### Computed density of states near the Fermi level and distance to the site's neighbours of point defects in crystals that contain nickel

Using Quantum ESPRESSO at the PBEsol level, we obtain the density of states near the Fermi level and distance to the site's neighbours of 13 point defects in crystals that contain nickel, listed in the table.

| crystal | crystal structure | defect | DOS within 0.4 eV of the Fermi level (states/eV per atom) | mean distance to neighbours (Å) |
|---|---|---|---|---|
| TiAlNiRu | P4mm | 25% Sc | 0.4 | 2.792 |
| NiRuMo6 | Pm-3 | Pt-doped, cell of 32 atoms | 1.1 | 2.790 |
| NiPtSi2 | P4mm | 12.5% Pb | 0.4 | 2.785 |
| Al2NiRu | P4/mmm | 25% Fe | 0.5 | 2.689 |
| NiMo | P4/mmm | 6.25% W, +1.6% biaxial strain in the (001) plane | 1.0 | 2.631 |
| Ti5NiPd2Si8 | Pm | 20% Ta | 0.5 | 2.617 |
| In5Ni6Cu | Pmm2 | 20% Pb | 0.5 | 2.585 |
| MnNi6Pd | P4/mmm | 8.33% Zn | 1.3 | 2.504 |
| AlNi | CsCl type | Mo-doped, cell of 32 atoms | 0.6 | 2.492 |
| Ni6SiGe | P4/mmm | 4.17% Al | 0.5 | 2.482 |
| Fe2Co3Ni3 | P-4m2 | 16.7% Li | 0.9 | 2.473 |
| NiS | NiAs type | 16.7% Cr | 0.7 | 2.427 |
| Ni2RuSi6 | P-3m1 | 25% Fe | 0.4 | 2.310 |

For these crystals, knowing the distance to the site's neighbours tells us little about the density of states near the Fermi level. The distance to the site's neighbours barely separates Ni6SiGe with 4.17% Al (2.482 Å) from Fe2Co3Ni3 with 16.7% Li (2.473 Å), while the density of states near the Fermi level does: 0.5 states/eV per atom against 0.9 states/eV per atom.